### Elastic constant C11, elastic constant C13 and bulk modulus of crystals that contain oxygen

All values of elastic constant C11, elastic constant C13 and bulk modulus in this table come from PET-OMAD-S calculations performed with UPET on 10 crystals that contain oxygen.

```
crystal  structure  C11 (GPa)  C13 (GPa)  bulk modulus (GPa)
Ru3O         P-31c      533.7      156.6                 272
MoTeO6      P4/mmm      500.9       -6.7                 161
TiO2      I4_1/amd      359.6      148.4                 190
IrO2        rutile      322.1      202.6                 287
MgZn2O3       P3m1      208.5       89.3                 134
Ba2SnO4     I4/mmm      187.4       67.3                 104
SrO      NiAs type      158.0       24.4                  87
BaW2O6       P-31m      158.0       65.4                  81
ZnCdO2        P3m1      145.5       92.5                 116
SO2       P4_32_12        6.7        2.2                   4
```

Moving to entries with a higher elastic constant C11, one usually finds that the bulk modulus is higher as well. One deviation concerns MoTeO6 and IrO2, where the elastic constant C11 is higher for MoTeO6 (500.9 GPa, compared with 322.1 GPa for IrO2) but the bulk modulus of MoTeO6 (161 GPa) is lower than that of IrO2 (287 GPa). At the upper end of the range of bulk modulus lies IrO2 with 287 GPa, and at the lower end SO2 with 4 GPa.